Here are 9 crystals of four elements. We calculated their formation energy, density and minimum direct gap with revTPSS, using VASP.

```
crystal     structure  formation energy (eV/atom)  density (g/cm³)  minimum direct gap (eV)
SnPb4Te4Se        R3m                       −0.41             7.84                      0.5
GePbTeS           R3m                       −0.29             6.85                      0.5
Sc3GaIn4N8       P3m1                       −0.59             5.42                      0.7
MgZn2Hg2S5       Imm2                       −0.61             5.23                      1.1
BaSrIN            R3m                       −1.16             5.14                      1.6
Sc3AlInN5         R3m                       −1.35             5.16                      1.7
Ba2ZrPbO6       Fm-3m                       −2.56             7.17                      2.3
KLaZr2O6       P4/mmm                       −3.22             5.34                      3.3
Ba2ZrSnO6       Fm-3m                       −2.86             6.59                      4.3
```

Now compare the formation energy with the minimum direct gap. A higher formation energy mostly comes with a smaller minimum direct gap. The trend isn't perfect. Compare Ba2ZrSnO6 with KLaZr2O6. Formation energy: −2.86 eV/atom and −3.22 eV/atom. Minimum direct gap: 4.3 eV and 3.3 eV. So Ba2ZrSnO6 has the higher formation energy, but its minimum direct gap is larger. Split the table. The 3 crystals that contain zirconium have a mean minimum direct gap of 3.3 eV. The others have 1.0 eV.